**Crystals of space group R3: band gaps**

Using Quantum ESPRESSO 7.5 at the BLYP level, we have calculated the band gaps of 8 crystals of space group R3, and the table below sets them side by side. The starting point for these calculations was a set of structures already relaxed with PBEsol. The mean atomic mass in the table is not a result of the calculations but follows directly from the formula.

| crystal | band gap (eV) | mean atomic mass (u) |
|---|---|---|
| NaLiNb2O6 | 4.084 | 31 |
| Li2TaNbO6 | 3.567 | 38 |
| Si3Ge3N8 | 3.164 | 30 |
| ScIn3O6 | 2.280 | 49 |
| AlIn3O6 | 1.895 | 47 |
| GaIn3O6 | 1.488 | 51 |
| AlFeBi2O6 | 0.906 | 60 |
| AlFeBi2Se6 | 0.000 | 97 |

On the whole, crystals with a larger band gap tend to have a lower mean atomic mass, although the trend is not without exceptions. Looking closely, NaLiNb2O6 and Si3Ge3N8 do not fit the pattern. The band gap is 4.084 eV for NaLiNb2O6 and 3.164 eV for Si3Ge3N8, while the mean atomic mass is 31 u for NaLiNb2O6 and 30 u for Si3Ge3N8, so the mean atomic mass of NaLiNb2O6 is higher.